The table lists the volume per atom and density of 7 crystals that contain silicon, calculated with PBE in VASP. The mean atomic mass in the table is not a calculated result but follows directly from the formula.

```
crystal   structure  volume per atom (Å³)  density (g/cm³)  mean atomic mass (u)
TiNi3Si4       Pmm2                 12.87              5.4                 42.04
Si2B3         P-4m2                  9.08              3.2                 17.72
Sc2SiF2       P-6m2                 15.30              3.4                 31.20
Si3Te      P6_3/mmc                 19.32              4.6                 52.96
Al2Si          Cmmm                 18.35              2.5                 27.35
SiC           Pm-3n                 12.83              2.6                 20.05
Li3Si2N        R-3m                 12.84              2.0                 15.17
```

The largest volume per atom belongs to Si3Te, at 19.32 Å³, while Si2B3 has the smallest, at 9.08 Å³. The volume per atom and the mean atomic mass tend to rise together: a larger volume per atom usually goes with a higher mean atomic mass. Al2Si and TiNi3Si4 break the pattern. The volume per atom is 18.35 Å³ for Al2Si and 12.87 Å³ for TiNi3Si4, yet the mean atomic mass of Al2Si, 27.35 u, is lower than the 42.04 u of TiNi3Si4. TiNi3Si4 and SiC have nearly the same volume per atom (12.87 Å³ and 12.83 Å³) but clearly different mean atomic masses (42.04 u and 20.05 u).